The band gaps of crystals that contain selenium

Using PBE in Elk 10.4.9, we calculated the band gaps of 15 crystals that contain selenium, and the results are collected in the table below. The structures used here come from an earlier relaxation with PBE+D3(BJ), a different method from the one used for the values. The figure for mean atomic mass is no product of the calculations: the formula fixes it.

```
crystal  structure  mean atomic mass (u)  band gap (eV)
PtTeSe        P3m1                 133.9          0.000
Bi2Se3        R-3m                 131.0          0.158
WSe2      P6_3/mmc                 113.9          0.867
HfSe2         Pa-3                 112.1          0.000
WMoSe4       P-3m1                  99.3          0.764
ReSeS        P-6m2                  99.1          0.000
WSeS         P-3m1                  98.3          0.715
InSe         P-6m2                  96.9          0.281
SnSe2    CdI2 type                  92.2          0.334
MoSe2     P6_3/mmc                  84.6          0.733
GeSnSe4      P-3m1                  84.5          0.000
GeSe2    CdI2 type                  76.9          0.000
NbSeS        P-3m1                  68.0          0.000
SiSe2         Ibam                  62.0          1.463
Al2SeS       P-6m2                  41.2          1.269
```

In this table, the mean atomic mass does not rise or fall in any consistent way with the band gap.